## Calculated elastic constant C44, minimum optical phonon frequency, elastic constant C33 and longitudinal speed of sound of crystals that contain cobalt

The table below lists the elastic constant C44, minimum optical phonon frequency, elastic constant C33 and longitudinal speed of sound of 10 crystals that contain cobalt, all calculated with PBEsol in the unnamed plane-wave code.

| crystal | C44 (GPa) | min. optical phonon at Γ (cm⁻¹) | C33 (GPa) | longitudinal speed of sound (km/s) |
|---|---|---|---|---|
| Al3Co2 (P-3m1) | 81.8 | 203.38 | 312.1 | 7.282 |
| TaAlCoRu (P4mm) | 89.2 | 142.80 | 393.9 | 5.609 |
| TiNbCo6 (P-6m2) | 113.3 | 140.65 | 480.4 | 6.754 |
| VCo2Si2 (I4/mmm) | 61.9 | 133.12 | 371.0 | 7.113 |
| TaAlCoIr (P4mm) | 139.9 | 122.47 | 360.3 | 5.314 |
| In2CoNi (P4/mmm) | 79.9 | 113.96 | 188.8 | 4.699 |
| Co2AuSn (P4/mmm) | 113.0 | 93.67 | 224.2 | 4.735 |
| La2CoCuO6 (R-3) | 60.0 | 82.24 | 288.3 | 5.860 |
| Al3Co2Ag (P4/mmm) | 86.5 | 76.55 | 160.0 | 6.033 |
| Ta3Co2Cu (P4/mmm) | 106.0 | 75.79 | 302.1 | 4.631 |

Of all entries, Al3Co2 shows the highest minimum optical phonon frequency and Ta3Co2Cu the lowest. A higher minimum optical phonon frequency generally goes along with a higher elastic constant C33 in this set. An example of an exception is provided by In2CoNi and Ta3Co2Cu. The minimum optical phonon frequency is higher for In2CoNi (113.96 cm⁻¹) than for Ta3Co2Cu (75.79 cm⁻¹), but the elastic constant C33 is lower for In2CoNi, at 188.8 GPa against 302.1 GPa.